## Electron affinity, ionisation energy and minimum direct gap of single layers

Calculations with MS2 in GPAW were carried out for 11 single layers, and the resulting electron affinity, ionisation energy and minimum direct gap are collected in the table. Prior to these calculations, the geometries were relaxed using another method, rev-vdW-DF2.

```
crystal,electron affinity (eV),ionisation energy (eV),minimum direct gap (eV)
BN,1.0,5.92,5.21
Ge2SeS,3.3,4.75,1.55
WSe2,3.6,5.22,1.66
GeSnTe2,3.8,4.53,0.73
MoTe2,3.9,5.01,1.14
GeSnS2,3.9,4.87,1.49
MoSe2,4.0,5.46,1.50
GeSnSe2,4.0,4.82,1.20
BP,4.0,5.21,1.23
GeSnO2,4.1,5.84,2.11
Al2Ge2S5,5.3,5.51,1.24
```

On the whole, ionisation energy increases along with minimum direct gap: where the minimum direct gap is larger, the ionisation energy is usually higher too. Exceptions exist, such as Ge2SeS compared with BP. The minimum direct gap of Ge2SeS (1.55 eV) is larger than that of BP (1.23 eV), but its ionisation energy (4.75 eV) is lower than 5.21 eV.